Computed Fermi velocity and density in crystals of space group I4/mmm

The table below lists the Fermi velocity and density of 8 crystals of space group I4/mmm. I calculated all values with PBE in VASP.

```
crystal  mean Fermi velocity (×10⁵ m/s)  density (g/cm³)
TaAl2Ru                             4.2              9.0
NbSi2                               6.8              5.6
NiMo2                               2.0              9.6
YSi2                                7.5              3.7
FePd3                               3.0             10.6
AlAg3                              10.5              8.5
LiCu3                               8.9              6.8
BeAu2                              11.0             15.2
```

No crystal in the table has a density above that of BeAu2 (15.2 g/cm³) or below that of YSi2 (3.7 g/cm³). In this table, density and Fermi velocity are not related in any clear way.